For this exercise, the effective electron mass and density of 12 crystals that contain silver were calculated with PBE, using GPAW 26.7.0, and collected in the table below.

\begin{tabular}{lrrr}
\hline
crystal & structure & electron mass (mₑ) & density (g/cm³) \\
\hline
Na6AgAuO2 & Fm-3m & 0.2 & 3.9 \\
Li3AgB4C4 & P2/m & 0.3 & 3.6 \\
AlGaAg2S4 & Aem2 & 0.1 & 4.1 \\
Na2Ag2BrCl3 & Pmm2 & 0.3 & 3.9 \\
KNbAg2S4 & I-42m & 0.5 & 3.8 \\
Cs3KAg2Sb2 & Pm & 0.3 & 4.5 \\
AgPS3 & C2/m & 1.4 & 3.1 \\
Na3AgO & Pm-3m & 0.2 & 3.2 \\
K4AgAuAs2 & C2/m & 0.4 & 4.1 \\
LiAg3Br4 & C2/m & 0.2 & 5.6 \\
KAgIBr & R3m & 0.3 & 4.3 \\
NaAgPdH4 & P4/nmm & 0.4 & 4.7 \\
\hline
\end{tabular}

The density was highest for LiAg3Br4 and lowest for AgPS3, with values of 5.6 g/cm³ and 3.1 g/cm³. The effective electron mass did not follow the density in any clear way here. Averaged over the 3 crystals that contain bromine, the density was 4.6 g/cm³. The remaining crystals averaged 3.9 g/cm³. The volumes from PBE tend to be slightly larger than measured ones, which makes the densities slightly too low.